# Results for films with (110) faces: calculated band gap, electron affinity and ionisation energy

For each of 11 films with (110) faces, the band gap, electron affinity and ionisation energy given in the table were obtained from PBE calculations carried out with VASP. Structural relaxation was carried out beforehand with a different method, PBEsol.

| crystal | crystal structure | film | band gap (eV) | electron affinity (eV) | ionisation energy (eV) |
|---|---|---|---|---|---|
| BP(110) | zinc blende | 16.0 Å | 0.37 | 5.10 | 5.472 |
| BAs(110) | zinc blende | 16.9 Å | 0.27 | 4.78 | 5.046 |
| CuBS2(110) | I-42d | 5.3 Å | 1.12 | 4.48 | 5.594 |
| InAs(110) | zinc blende | 6.5 Å | 0.40 | 4.47 | 4.868 |
| CdS(110) | zinc blende | 12.4 Å | 1.58 | 4.39 | 5.963 |
| TiO2(110) | I4_1/amd | 6.7 Å | 2.17 | 4.33 | 6.502 |
| InP(110) | zinc blende | 8.3 Å | 1.33 | 3.89 | 5.218 |
| YInP2(110) | – | 8 Å, Y at the surface | 0.57 | 3.85 | 4.414 |
| SiC(110) | zinc blende | 20.0 Å, H-capped | 1.53 | 3.53 | 5.070 |
| SiGe(110) | zinc blende | 7.8 Å, H-capped | 1.23 | 3.33 | 4.561 |
| SrCaF4(110) | – | 8 Å, Ca at the surface | 5.62 | 1.23 | 6.851 |

The data suggest an inverse tendency: where the band gap is larger, the electron affinity is usually smaller. TiO2(110) and SiGe(110) go against this tendency. TiO2(110) has the larger band gap of the two (2.17 eV against 1.23 eV). Yet its electron affinity is larger: 4.33 eV against 3.33 eV. CdS(110) and YInP2(110) likewise do not follow the tendency. CdS(110) shows the larger band gap, 1.58 eV compared with 0.57 eV for YInP2(110), but its electron affinity, 4.39 eV, is larger than the 3.85 eV of YInP2(110). The band gap ranges from 0.27 eV for BAs(110) to 5.62 eV for SrCaF4(110).